# Net spin moment per atom, density of states near the Fermi level and Fermi velocity for a set of crystals of two elements

We calculated net spin moment per atom, density of states near the Fermi level and Fermi velocity for 10 crystals of two elements. The method was PBE, and the program was FLEUR MaX-R8.1. The crystal structures were relaxed beforehand with LDA. The mean atomic mass is not a result of the calculations. It follows from the formula.

```
crystal    structure  net moment per atom (μB)  DOS within 0.2 eV of the Fermi level (states/eV per atom)  mean atomic mass (u)  mean Fermi velocity (×10⁵ m/s)
NiO      zinc blende                     0.845                                                      0.920                  37.3                           2.716
Fe3Co           Cmmm                     2.120                                                      1.006                  56.6                           3.109
CoCu2       fluorite                     0.504                                                      1.734                  62.0                           1.516
FePd          P4/mmm                     1.605                                                      0.579                  81.1                           5.141
NiPd            R-3m                     0.520                                                      1.496                  82.6                           3.046
MnPd3     Cu3Au type                     1.093                                                      0.961                  93.5                           3.326
MnIr          P4/mmm                     0.524                                                      0.921                 123.6                           5.095
FeW3            R-3m                     0.538                                                      0.775                 151.8                           4.686
MnPt3     Cu3Au type                     1.043                                                      0.783                 160.0                           4.189
SmBi       rock salt                     2.716                                                      5.809                 179.7                           0.784
```

The net spin moment per atom and the mean atomic mass show no clear relation in this table. The largest net spin moment per atom belongs to SmBi. The smallest belongs to CoCu2.